### Crystals that contain hafnium and their density and mean nearest-neighbour distance

For 11 crystals that contain hafnium, the density and mean nearest-neighbour distance were calculated with PBEsol. The calculations were run in the unnamed code, and the results are collected in the table below. The mean atomic mass is determined by the formula and does not depend on the calculations.

| crystal | structure | mean atomic mass (u) | density (g/cm³) | mean nearest-neighbour distance (Å) |
|---|---|---|---|---|
| HfMo2Si2N5 | R3m | 50 | 8.89 | 2.01 |
| Zr3HfO8 | I-42m | 48 | 7.26 | 2.07 |
| La2HfFeS6 | Fm-3m | 70 | 5.94 | 2.43 |
| Hf4TeO7 | Pmm2 | 79 | 9.49 | 2.09 |
| Zr4HfSe10 | R-3m | 89 | 6.98 | 2.67 |
| ZrHf3N4 | Cmmm | 85 | 12.32 | 2.24 |
| HfZn3AlGa2 | C2/c | 77 | 7.35 | 2.74 |
| HfNbWC3 | P3m1 | 82 | 12.28 | 2.21 |
| ZrHfN2 | P4/nmm | 74 | 10.65 | 2.24 |
| HfNb2Ru3N6 | P3m1 | 63 | 10.14 | 2.10 |
| HfTiSiSnO8 | I-4m2 | 42 | 6.12 | 1.82 |

The mean nearest-neighbour distance ranges from 1.82 Å for HfTiSiSnO8 to 2.74 Å for HfZn3AlGa2. The table shows a tendency for the mean atomic mass to grow as the mean nearest-neighbour distance grows. The tendency does not hold for La2HfFeS6 and Hf4TeO7. Of the two, La2HfFeS6 has the larger mean nearest-neighbour distance, at 2.43 Å compared with 2.09 Å. Its mean atomic mass, however, is lower: 70 u compared with 79 u.